The table lists electron affinity, band gap and ionisation energy for 10 films that contain hydrogen, calculated with PBE in CP2K 2026.2. Structures were relaxed beforehand with PBEsol.

| crystal | crystal structure | film | electron affinity (eV) | band gap (eV) | ionisation energy (eV) |
|---|---|---|---|---|---|
| K4NiPtH4(110) | P4/mmm | 8.5 Å | 2.1 | 0.2 | 2.3 |
| LaH3(110) | Fm-3m | 5.8 Å | 1.9 | 0.7 | 2.5 |
| BaAlSiH(11-20) | P3m1 | 8.6 Å | 3.3 | 0.5 | 3.8 |
| Rb4HCl3(110) | P4/mmm | 9.7 Å | 0.9 | 3.0 | 3.9 |
| PbHCl(11-20) | P6_3/mmc | 5.9 Å | 3.5 | 0.6 | 4.1 |
| Na4H3F(110) | P4/mmm | 9.5 Å | 0.6 | 3.8 | 4.3 |
| BaHCl(100) | P4/nmm | 6.5 Å | 1.3 | 3.2 | 4.4 |
| Si3GeH(010) | – | 13 Å, H-capped, H at the surface | 3.7 | 0.8 | 4.5 |
| CaH2(010) | Pnma | 3.5 Å | 1.8 | 3.4 | 5.1 |
| Mg2OsH6(111) | Fm-3m | 15.3 Å | 2.0 | 3.3 | 5.3 |

In most cases a crystal with a larger band gap also has a higher ionisation energy. The trend does not hold for Na4H3F(110) and Si3GeH(010). Na4H3F(110) has the larger band gap, 3.8 eV against 0.8 eV, but its ionisation energy is lower, 4.3 eV against 4.5 eV. At 3.8 eV, the band gap of Na4H3F(110) is the largest band gap in the table. At 0.2 eV, that of K4NiPtH4(110) is the smallest band gap.